**Outward shift of the neighbours and maximum shift of a host atom of indium vacancies**

This table gives outward shift of the neighbours and maximum shift of a host atom for 9 indium vacancies, all values calculated with LDA in VASP.

| crystal | crystal structure | defect | mean outward shift of neighbours (Å) | max. shift of a host atom (Å) |
|---|---|---|---|---|
| YInAg4 | F-43m | In vacancy, cell of 23 atoms | -0.031 | 0.16 |
| In3Ni2 | P-3m1 | In vacancy (11-fold site), cell of 29 atoms | -0.085 | 0.31 |
| AlIn5As6 | P3m1 | In vacancy (site 5 of 5), cell of 35 atoms | -0.422 | 0.53 |
| Ga2InAs3 | Imm2 | In vacancy, cell of 29 atoms | -0.389 | 0.49 |
| InAlSb2 | P-4m2 | In vacancy, cell of 31 atoms | -0.418 | 0.47 |
| Al2In2As3P | R3m | In vacancy (next to 1 As and 3 P), cell of 31 atoms | -0.228 | 0.25 |
| In3As2N | P3m1 | In vacancy (next to 4 As), cell of 23 atoms | -0.479 | 0.51 |
| In3AsP2 | P3m1 | In vacancy (site 6 of 6), cell of 35 atoms | -0.335 | 0.58 |
| InN | wurtzite | In vacancy, cell of 35 atoms | 0.219 | 0.30 |

The maximum shift of a host atom ranges from 0.16 Å for the In vacancy in YInAg4 to 0.58 Å for the In vacancy in In3AsP2. In most cases the outward shift of the neighbours is smaller where the maximum shift of a host atom is larger. The tendency does not hold for the In vacancy in In3AsP2 and the In vacancy in InAlSb2: the maximum shift of a host atom of the In vacancy in In3AsP2 is larger (0.58 Å against 0.47 Å), while its outward shift of the neighbours is larger (-0.335 Å against -0.418 Å). Averaged over the 5 crystals that contain arsenic, the maximum shift of a host atom is 0.47 Å, compared with 0.31 Å for the rest.